# Computed minimum direct gap and ionisation energy of films that contain nitrogen

For 7 films that contain nitrogen, the minimum direct gap and ionisation energy given here come from TASK calculations run in VASP. Before these calculations, all structures had been relaxed with HSE06.

\begin{tabular}{lrrrr}
\hline
crystal & crystal structure & film & minimum direct gap (eV) & ionisation energy (eV) \\
\hline
Ba3ZnN2O(110) & P4/mmm & 14.4 Å & 1.3 & 1.88 \\
Mg3N2(10-10) & P6\_3/mmc & 6.0 Å & 1.5 & 2.78 \\
CdGeN2(010) & Pna2\_1 & 13.7 Å & 2.0 & 5.64 \\
InAlN2(100) & Pna2\_1 & 8.6 Å & 2.2 & 5.21 \\
TaNO(100) & P2\_1/c & 14.7 Å & 2.5 & 6.88 \\
HC2N3(110) & Cmc2\_1 & 11.6 Å & 4.1 & 6.67 \\
SiN2(001) & Pa-3 & 8.9 Å & 4.8 & 5.87 \\
\hline
\end{tabular}

The minimum direct gap of SiN2(001), 4.8 eV, is the largest minimum direct gap listed, while that of Ba3ZnN2O(110), 1.3 eV, is the smallest minimum direct gap. In general, the ionisation energy is higher where the minimum direct gap is larger. The tendency does not hold for SiN2(001) and TaNO(100). With a larger minimum direct gap (4.8 eV against 2.5 eV), SiN2(001) still has a lower ionisation energy (5.87 eV against 6.88 eV).